# Films with (11-20) faces: mean nearest-neighbour distance and surface energy

Calculations with SevenNet-0, run in SevenNet 0.13.0, supply the mean nearest-neighbour distance and surface energy of the 8 films with (11-20) faces in the table.

\begin{tabular}{lrrrr}
\hline
crystal & crystal structure & film & mean nearest-neighbour distance (Å) & surface energy (J/m²) \\
\hline
TiB2(11-20) & P6/mmm & 7.5 Å & 1.937 & 3.3 \\
Mg3N2(11-20) & R-3c & 10.8 Å & 2.069 & 1.3 \\
Y2Te2O(11-20) & P-6m2 & 4.0 Å & 2.596 & 0.5 \\
Ga3SbAs2(11-20) & P3m1 & 6.2 Å & 2.488 & 0.4 \\
GaInP2(11-20) & R-3m & 3.7 Å & 2.445 & 0.4 \\
Mg2Zn3Se2S3(11-20) & R3m & 3.9 Å & 2.346 & 0.3 \\
In2SbP(11-20) & R3m & 4.4 Å & 2.624 & 0.3 \\
Bi(11-20) & R-3m & 6.9 Å & 3.045 & 0.3 \\
\hline
\end{tabular}

The table shows a tendency for the mean nearest-neighbour distance to decrease as the surface energy increases. One exception involves Y2Te2O(11-20) and Mg2Zn3Se2S3(11-20). Although Y2Te2O(11-20) has the higher surface energy, with 0.5 J/m² against 0.3 J/m², its mean nearest-neighbour distance of 2.596 Å is larger than that of Mg2Zn3Se2S3(11-20), 2.346 Å.